# Crystals that contain tantalum: calculated volume per atom, density and maximum zone-centre phonon frequency without LO shift

For 8 crystals that contain tantalum, the volume per atom, density and maximum zone-centre phonon frequency without LO shift were calculated with MACE-MPA-0 in MACE. The results are given in the following table.

```
crystal	volume per atom (Å³)	density (g/cm³)	max. phonon at Γ, no LO shift (cm⁻¹)
Ta2Co3IrRu2 (C2/m)	13.719	14.117	236
MgTa2Au (Pmmm)	17.816	13.588	265
TaNb (P4/mmm)	18.566	12.247	147
Ta6WSi7 (C2/m)	15.744	11.046	464
TaInSn2O6 (P4/mmm)	14.133	7.392	714
TaAlN2O (Fmmm)	11.796	7.093	945
Ta2VAl9 (Fmmm)	15.007	6.046	379
TaCuO3 (Cmcm)	16.820	5.775	781
```

In general, crystals with a higher density have a lower maximum zone-centre phonon frequency without LO shift, although the relation is not strict. One exception is TaInSn2O6, compared with Ta2VAl9. Although the density of TaInSn2O6 is higher (7.392 g/cm³ against 6.046 g/cm³), its maximum zone-centre phonon frequency without LO shift (714 cm⁻¹) is higher than that of Ta2VAl9 (379 cm⁻¹). For the 3 crystals in the table that contain oxygen, the mean maximum zone-centre phonon frequency without LO shift amounts to 813 cm⁻¹. The remaining crystals average 298 cm⁻¹.